## Volume per atom and formation energy across crystals of four elements

We report volume per atom and formation energy of 9 crystals of four elements, all computed with LDA using VASP 6.6.1.

| crystal | volume per atom (Å³) | formation energy (eV/atom) |
|---|---|---|
| CsKWF6 (F-43m) | 16.854 | -2.721 |
| V2MnCrO8 (C2/m) | 11.056 | -2.361 |
| HfNbV2N4 (P3m1) | 9.537 | -1.545 |
| YScGa2N4 (P4mm) | 11.116 | -1.195 |
| Mo2TeSeS2 (P3m1) | 19.210 | -0.751 |
| ReWSe2S2 (P-6m2) | 18.500 | -0.509 |
| TiTaSi2Ge2 (F222) | 14.570 | -0.492 |
| Ga5InSbN5 (P3m1) | 14.139 | -0.435 |
| ZnCo6GeC2 (P4/mmm) | 9.801 | -0.142 |

- The volume per atom is largest for Mo2TeSeS2, at 19.210 Å³, and smallest for HfNbV2N4, at 9.537 Å³.
- Volume per atom and formation energy show no clear relation in this table.
- Similar volume per atom (11.056 Å³ for V2MnCrO8, 11.116 Å³ for YScGa2N4) does not imply similar formation energy here: -2.361 eV/atom against -1.195 eV/atom.